## Computed values of lattice parameter a, elastic constant C12, elastic constant C11 and shear modulus for crystals with the cubic perovskite structure

Listed here are the lattice parameter a, elastic constant C12, elastic constant C11 and shear modulus of 12 crystals with the cubic perovskite structure, each value calculated with PET-OMat-S in UPET 0.3.1.

```
crystal  a (Å)  C12 (GPa)  C11 (GPa)  shear modulus (GPa)
CsSrI3   6.478        4.4         30                  5.2
CsPbBr3  6.006        6.4         42                  8.0
VAlO3    3.641      116.5        345                 90.8
NaTaO3   3.979       71.5        436                109.3
YMnS3    4.592       32.7        113                 25.9
RbBiO3   4.339       20.1        206                 64.2
NbPbO3   4.110      106.3        315                 60.6
SrTiO3   3.943       97.5        312                107.5
CsPbCl3  5.734        8.4         49                  9.4
SmAuO3   4.128       90.6        251                 17.1
CaTiO3   3.888       97.2        326                101.2
CsPbI3   6.395        5.1         35                  6.5
```

In this table the highest shear modulus belongs to NaTaO3, with 109.3 GPa, and the lowest shear modulus to CsSrI3, with 5.2 GPa. Crystals with a higher shear modulus mostly have a higher elastic constant C11 as well. I note SrTiO3 and VAlO3 as one departure from the rule. The shear modulus of SrTiO3 (107.5 GPa) is higher than that of VAlO3 (90.8 GPa), and still its elastic constant C11, 312 GPa, is lower than 345 GPa.